## Band gap, volume per atom and density across crystals that contain selenium

Below are band gap, volume per atom and density of 14 crystals that contain selenium. The values come from PBEsol calculations run in Quantum ESPRESSO.

| crystal | band gap (eV) | volume per atom (Å³) | density (g/cm³) |
|---|---|---|---|
| NaLiSe (half-Heusler) | 2.479 | 22.14 | 2.723 |
| Ca5Se4S (Immm) | 1.884 | 24.67 | 3.691 |
| Ca4Se3O (Pm-3m) | 1.866 | 22.87 | 3.751 |
| Mg3ZnCd2Se3S3 (P31m) | 1.535 | 24.33 | 3.961 |
| Mg3PbSe4 (P-43m) | 1.338 | 29.04 | 4.260 |
| Mg2HgSeS2 (P3m1) | 0.605 | 24.60 | 4.413 |
| Mg6Te5Se (P-3m1) | 0.387 | 24.81 | 4.812 |
| Cd2Pb3Te4Se (R-3m) | 0.000 | 29.68 | 8.034 |
| SbSe2F (P4_2/mmc) | 0.000 | 32.12 | 3.861 |
| Sn5Se4S (R-3m) | 0.000 | 25.70 | 6.084 |
| Cd5TeSeS3 (R3m) | 0.000 | 27.25 | 5.270 |
| PdSeS (Pca2_1) | 0.000 | 19.72 | 6.105 |
| SnPb2SeS2 (I4/mmm) | 0.000 | 25.81 | 7.250 |
| NaSe3N (R-3c) | 0.000 | 25.78 | 3.529 |

In most pairs of crystals, the one with the higher density has the smaller band gap. An exception: Mg3PbSe4 has a higher density than NaSe3N (4.260 g/cm³, 3.529 g/cm³), while its band gap of 1.338 eV is larger than the 0.000 eV of NaSe3N. Likewise, Mg6Te5Se does not follow the tendency when set against SbSe2F. Its density is higher (4.812 g/cm³ compared with 3.861 g/cm³), and still its band gap is larger (0.387 eV compared with 0.000 eV). The highest density in the table belongs to Cd2Pb3Te4Se (8.034 g/cm³), the lowest to NaLiSe (2.723 g/cm³).

Band gaps from PBEsol are usually smaller than measured ones.